### Computed ionisation energy, minimum direct gap and electron affinity of selected sheets that contain selenium

15 sheets that contain selenium are listed below with their ionisation energy, minimum direct gap and electron affinity. All values were calculated with PBE+rVV10L in VASP. All structures had been relaxed with PBE+D3(BJ) prior to the calculations.

| crystal | form | ionisation energy (eV) | minimum direct gap (eV) | electron affinity (eV) |
|---|---|---|---|---|
| SnSe2 | single layer | 6.0 | 1.11 | 5.226 |
| ZrSe2 | single layer | 5.5 | 1.08 | 5.171 |
| Hf2Se3S | 3 layers | 5.6 | 0.46 | 5.147 |
| HfSeS | 2 layers | 5.7 | 1.56 | 5.094 |
| Bi2Se3 | single layer | 5.9 | 1.29 | 5.032 |
| HfSe2 | single layer | 5.5 | 1.45 | 4.990 |
| PtSnSe4 | 2 layers | 5.4 | 0.71 | 4.836 |
| PtSeS | 3 layers | 5.0 | 0.60 | 4.804 |
| Bi2TeSe2 | single layer | 5.9 | 1.30 | 4.759 |
| SrSbSe3 | 2 layers | 6.0 | 1.59 | 4.656 |
| PtSe2 | turned 180°, Se over Se | 5.4 | 1.02 | 4.545 |
| As2Se3 | 3 layers | 5.2 | 0.72 | 4.491 |
| Sb2Se3 | single layer | 5.2 | 0.83 | 4.405 |
| GaSe | 4 layers | 5.2 | 1.11 | 4.157 |
| Al2SeS | single layer | 6.0 | 2.68 | 3.986 |

Where the minimum direct gap is larger, the ionisation energy is usually higher too. Compare GaSe and Hf2Se3S: minimum direct gap 1.11 eV against 0.46 eV, ionisation energy 5.2 eV against 5.6 eV. Despite the larger minimum direct gap, GaSe has the lower ionisation energy.